The table below lists the surface energy, maximum atomic spin moment and work function of 6 films with (11-20) faces, all calculated with PBEsol in GPAW 26.7.0.

| crystal | crystal structure | film | surface energy (J/m²) | max. spin moment of an atom (μB) | work function (eV) |
|---|---|---|---|---|---|
| FeNi(11-20) | WC type | 7.4 Å | 2.64 | 2.873 | 4.3 |
| CoRh(11-20) | R-3m | 6.5 Å | 2.62 | 1.924 | 4.6 |
| AlCo(11-20) | R-3m | 5.4 Å | 2.07 | 1.035 | 4.2 |
| CrFeTeSe(11-20) | P3m1 | 5.8 Å | 0.16 | 2.688 | 4.8 |
| ZnCoTe2(11-20) | R3m | 6.2 Å | 0.38 | 1.595 | 4.9 |
| Mn2SeS(11-20) | P3m1 | 8.0 Å | 0.47 | 4.226 | 4.7 |

In most cases, the crystals with a higher surface energy show a smaller work function. Exceptions exist. For FeNi(11-20), the surface energy is 2.64 J/m² and the work function 4.3 eV, for AlCo(11-20) they are 2.07 J/m² and 4.2 eV, so the surface energy of FeNi(11-20) is higher while its work function is larger. The table spans work function values from 4.2 eV for AlCo(11-20) up to 4.9 eV for ZnCoTe2(11-20).